**A table of defect formation energy and gap between filled and empty levels for point defects in crystals that contain tin**

The defect formation energy and gap between filled and empty levels shown for these 13 point defects in crystals that contain tin are calculated values, obtained with PBEsol in VASP 6.6.1.

```
crystal	crystal structure	defect	defect formation energy (eV)	gap between filled and empty levels (eV)
Si5SnC6	P3m1	Sn-on-Si antisite (site 1 of 5), cell of 48 atoms	2.59	0.63
SiGeSn2O8	P2/m	O vacancy (next to 1 Ge and 2 Sn), cell of 47 atoms	3.64	1.59
SnPb4TeSe4	R3m	Te interstitial, cell of 31 atoms	2.27	0.03
Si3GeSn2N8	Pm	Ge-on-Sn antisite (site 1 of 2), cell of 28 atoms	-1.44	2.05
Si8GeSn3	Cm	Ge-on-Sn antisite (site 2 of 3), cell of 36 atoms	-0.32	0.00
Mg2SiSnAs4	C2	Si-on-Sn antisite, −3% biaxial strain in the (110) plane, cell of 32 atoms	-0.14	1.07
Si6Ge3Sn2C	P1	C-on-Si antisite (site 5 of 6), cell of 36 atoms	3.00	0.00
Si2Ge3Sn	I-4m2	Sn-on-Si antisite, +1% biaxial strain in the (001) plane, cell of 54 atoms	0.05	0.09
Mg2SiSnN4	I-4	Sn-on-Si antisite, cell of 32 atoms	3.79	1.98
SnPbSe2	Cm	Sn vacancy (site 1 of 3), cell of 23 atoms	1.29	0.00
Si6GeSn	P-42m	Sn-on-Ge antisite, cell of 32 atoms	0.33	0.02
SnC	zinc blende	C-on-Sn antisite, cell of 32 atoms	5.15	0.42
Si4GeSnN8	Pm	N vacancy (site 7 of 8), cell of 27 atoms	1.74	0.00
```

The 3 crystals that contain nitrogen have a mean gap between filled and empty levels of 1.34 eV, against 0.39 eV for the rest. There is no obvious trend linking gap between filled and empty levels to defect formation energy among these crystals.

The energies given are those of neutral defects, where atoms are exchanged with the pure elements.